Table of band gaps for crystals of space group I-4

This table records the band gaps calculated for 8 crystals of space group I-4. GPAW was used with r2SCAN throughout. Unlike the other columns, the mean atomic mass followed directly from the chemical formula.

```
crystal,mean atomic mass (u),band gap (eV)
Si9Ge,32.5,0.76
CuAgHgSnSe4,100.8,0.00
MgCu4S5,43.9,0.00
HfTiV4H8,31.3,0.00
Al2CuAuTe4,103.1,1.26
MgHgGePbAs4,100.6,0.00
Zr2SiGeO8,34.3,4.67
CuAg2PSe4,78.3,0.63
```

The mean atomic mass and the band gap appeared unrelated across the table. Averaged over the 3 crystals that contain germanium, the band gap was 1.81 eV. For the rest it was 0.38 eV.